## Table of electronic permittivity and static permittivity for crystals that contain oxygen

The table lists the electronic permittivity and static permittivity of 11 crystals that contain oxygen, all calculated with LDA+U in the unnamed plane-wave code.

```
crystal           structure  electronic relative permittivity  static relative permittivity
YAuO2              P6_3/mmc                             5.849                            12
SrTiO3     cubic perovskite                             5.687                           117
YAgO2              P6_3/mmc                             5.205                            10
La2MgTiO6               R-3                             5.176                            43
Sr2TiO4              I4/mmm                             4.832                            38
La2MgGeO6               R-3                             4.756                            25
La2MgSiO6               R-3                             4.728                            24
YCuO2              P6_3/mmc                             4.371                            10
Sr4TiSnO8              C2/m                             4.310                            23
Sr2SnO4                Cmce                             3.968                            21
LiYO2              P6_3/mmc                             3.481                            19
```

The electronic permittivity does not follow the static permittivity in any clear way across these crystals. The electronic permittivity is highest for YAuO2 and lowest for LiYO2: 5.849 against 3.481. The series YCuO2 4.371, YAgO2 5.205, YAuO2 5.849 changes one element down a group, and the electronic permittivity grows with each step. Keep in mind that calculations like these do not reveal whether the crystals can all be made. Some of them exist only on paper.